Here are 14 crystals of space group R3m with their mean nearest-neighbour distance and density. None of these numbers were measured. They come from vdW-DF-C09 calculations run in SIESTA. The mean atomic mass is bookkeeping. It follows from the formula of each crystal.

| crystal | mean atomic mass (u) | mean nearest-neighbour distance (Å) | density (g/cm³) |
|---|---|---|---|
| InGeSbSe4 | 89.30 | 2.710 | 6.0 |
| GaIn4As3P2 | 81.57 | 2.549 | 5.1 |
| LiSbSO | 44.19 | 2.448 | 4.6 |
| Sc2Ge2Te4S | 86.40 | 2.778 | 5.3 |
| AlInTeSe2 | 85.47 | 2.720 | 5.6 |
| In2SbN | 91.35 | 2.369 | 6.2 |
| BiSbTe2Se | 132.98 | 3.040 | 7.0 |
| SiPbP2 | 74.31 | 2.370 | 4.8 |
| In2PN | 68.66 | 2.290 | 5.5 |
| GeBi2Te3Se | 136.05 | 3.006 | 7.3 |
| GeSb2Se4 | 90.29 | 2.800 | 5.8 |
| In2AsN | 79.64 | 2.314 | 6.0 |
| GaBAs2 | 57.59 | 2.192 | 5.2 |
| MoSe2 | 84.63 | 2.548 | 6.9 |

The mean nearest-neighbour distance ranges from 2.192 Å for GaBAs2 up to 3.040 Å for BiSbTe2Se. As a rule, the mean atomic mass goes up with the mean nearest-neighbour distance. It is a tendency, not a law.

Not every crystal fits. GaIn4As3P2 has a larger mean nearest-neighbour distance than In2SbN, 2.549 Å against 2.369 Å. Yet its mean atomic mass is lower, 81.57 u against 91.35 u. The series In2PN 2.290 Å, In2AsN 2.314 Å, In2SbN 2.369 Å swaps one element for the next one down its group. The mean nearest-neighbour distance increases at each step. These are calculated results. They do not show whether all of the crystals can be made, and some of them exist only on paper.